### Summary of minimum direct gaps in crystals of space group P3m1

For 14 crystals of space group P3m1, minimum direct gaps were calculated with rSCAN in VASP 6.6.1 and are tabulated below. The geometries come from an earlier PBEsol relaxation. The column of mean atomic mass needs no calculation, since the formula fixes it.

| crystal | mean atomic mass (u) | minimum direct gap (eV) |
|---|---|---|
| Zn2HgTe2Se | 110.9 | 0.21 |
| ZnSnAsP | 72.5 | 0.22 |
| SiGe15 | 69.8 | 0.25 |
| Cu2IF | 68.2 | 0.30 |
| CaZnCdSb2 | 92.3 | 0.36 |
| Cd2HgSeS2 | 94.8 | 0.42 |
| Al2BAs3 | 48.3 | 0.61 |
| AlGa2Sb3 | 88.6 | 0.64 |
| AlGa2As3 | 65.2 | 1.22 |
| GaBP2 | 35.6 | 1.28 |
| MgCdSe2 | 73.7 | 1.91 |
| AlInP2 | 50.9 | 2.08 |
| AlGa2P3 | 43.2 | 2.40 |
| Al3AsP2 | 36.3 | 2.87 |

Broadly, a crystal with a larger minimum direct gap has a lower mean atomic mass. One case against the tendency is Cd2HgSeS2 versus ZnSnAsP: minimum direct gap 0.42 eV against 0.22 eV, but mean atomic mass 94.8 u against 72.5 u, so the mean atomic mass of Cd2HgSeS2 is higher.

For the 5 entries that contain phosphorus, the mean minimum direct gap comes to 1.77 eV, compared with 0.66 eV for the rest. Values of minimum direct gap run from 0.21 eV (Zn2HgTe2Se) up to 2.87 eV (Al3AsP2). The minimum direct gap drops steadily down the group (AlGa2P3 2.40 eV, AlGa2As3 1.22 eV, AlGa2Sb3 0.64 eV).

These calculations say nothing about whether all of the crystals can be made. Some are known only on paper.